# Transverse speed of sound and mean nearest-neighbour distance of crystals that contain silicon

Calculated values of the transverse speed of sound and mean nearest-neighbour distance are reported for 19 crystals that contain silicon. All calculations were performed with MACE 0.3.16 at the MACE-MPA-0 level.

| crystal | structure | transverse speed of sound (km/s) | mean nearest-neighbour distance (Å) |
|---|---|---|---|
| W2Mo2Si5Ge3 | Amm2 | 4.296 | 2.61 |
| Mg4HfSiO8 | C2/m | 4.035 | 1.92 |
| Ta2WSi4Ge2 | C2 | 3.781 | 2.58 |
| Si2Ge | I-4m2 | 3.653 | 2.39 |
| Na4MgZnSi2O8 | P1 | 3.499 | 1.86 |
| ZrTaSiC | P4/mmm | 3.405 | 2.46 |
| IrRuSi2 | P2_1 | 3.208 | 2.46 |
| Si8Ge7C | F-43m | 3.093 | 2.28 |
| Hf3TiNi4Si4 | P-43m | 3.039 | 2.45 |
| NbPdSi | P-62m | 3.014 | 2.51 |
| ZrNiPtSi2 | I-4m2 | 2.880 | 2.45 |
| Si3Ge3SnC | Amm2 | 2.429 | 2.19 |
| ZnSiSbAs | I2_12_12_1 | 2.251 | 2.49 |
| TaSiC2 | P-4m2 | 2.244 | 1.95 |
| Si2GeSn3O12 | P2 | 2.162 | 1.75 |
| Pd2W3Si4 | C2/m | 2.148 | 2.53 |
| TiW3Si2C6 | P31m | 2.051 | 1.92 |
| NiPt5SiGe3 | Amm2 | 1.989 | 2.48 |
| NiPtSi | P-62m | 1.873 | 2.41 |

No clear relation between transverse speed of sound and mean nearest-neighbour distance is apparent in this set. Si2GeSn3O12 and Pd2W3Si4 have nearly the same transverse speed of sound (2.162 km/s and 2.148 km/s) but clearly different mean nearest-neighbour distances (1.75 Å and 2.53 Å). The mean nearest-neighbour distances range from 1.75 Å for Si2GeSn3O12 to 2.61 Å for W2Mo2Si5Ge3.